## Table: formation energy and volume per atom of crystals of space group C2/m that contain oxygen

For 11 crystals of space group C2/m that contain oxygen, the formation energy and volume per atom were calculated with PBE+U using VASP 6.6.1. The results are tabulated below. Unlike the other columns, the mean atomic mass followed directly from the formula.

| crystal | mean atomic mass (u) | formation energy (eV/atom) | volume per atom (Å³) |
|---|---|---|---|
| V4BiO10 | 38.18 | −2.273 | 12.76 |
| RbNa7Ni2O6 | 28.74 | −1.372 | 16.15 |
| Mn3Cd2O8 | 39.82 | −1.754 | 11.86 |
| TbFeGe2O7 | 42.91 | −2.481 | 12.85 |
| Na4InFe3O8 | 31.39 | −1.836 | 11.50 |
| V9Ag2O19 | 32.61 | −2.215 | 11.99 |
| NbCoO4 | 35.97 | −2.279 | 12.20 |
| V4Co3AgO12 | 34.02 | −1.873 | 10.28 |
| Li3MnNi4O8 | 27.41 | −1.657 | 8.98 |
| Mn6Ag3O13 | 39.15 | −1.447 | 11.52 |
| CrFe2MoO8 | 32.30 | −1.809 | 13.74 |

No clear relation between the formation energy and the volume per atom was seen in this table. Of the crystals in the table, RbNa7Ni2O6 had the largest volume per atom (16.15 Å³) and Li3MnNi4O8 the smallest volume per atom (8.98 Å³).